Exercise: minimum direct gaps for crystals of space group R3m

The minimum direct gaps of 18 crystals of space group R3m were calculated with HSEsol. The program was the unnamed code. The results are in the table. The structures used here come from an earlier relaxation with PBE. The mean atomic mass needs no calculation of the crystal. The formula is enough.

| crystal | mean atomic mass (u) | minimum direct gap (eV) |
|---|---|---|
| Al2In2Sb3As | 90.48 | 0.20 |
| Ti2InNi2P | 59.82 | 0.35 |
| AlAgSeS | 61.47 | 0.37 |
| In2AsP | 83.88 | 0.46 |
| In5As2P3 | 81.69 | 0.55 |
| HgZnTe2 | 130.29 | 0.57 |
| Al2Ga2InSb5 | 91.70 | 0.59 |
| Ti2GaNi2P | 52.30 | 0.80 |
| Si3Sn | 50.74 | 0.82 |
| Al2SbP | 51.67 | 0.97 |
| Ga2AsP | 61.34 | 1.51 |
| Ga5As2P3 | 59.14 | 1.66 |
| YSc3AlN5 | 32.08 | 2.12 |
| Al2Ga2AsP3 | 45.16 | 2.13 |
| Al2AsP | 39.96 | 2.87 |
| ZnAlInO4 | 38.74 | 3.37 |
| MgGaInO4 | 38.98 | 3.50 |
| SiC | 20.05 | 3.90 |

Of all the crystals, SiC has the largest minimum direct gap. It is 3.90 eV. At the other end stands Al2In2Sb3As, with 0.20 eV. As a rule, the mean atomic mass is lower in the crystals whose minimum direct gap is larger. The rule is not strict. Compare Al2Ga2InSb5 and Ti2InNi2P. The minimum direct gap is larger for Al2Ga2InSb5, 0.59 eV against 0.35 eV. Still, the mean atomic mass of Al2Ga2InSb5 is higher, 91.70 u against 59.82 u. Consider Al2AsP 2.87 eV, Ga2AsP 1.51 eV, In2AsP 0.46 eV. Only one element is replaced, by the next one down the group. The minimum direct gap goes down every time. The mean minimum direct gap is 0.59 eV for the 3 crystals that contain antimony. For the others it is 1.67 eV.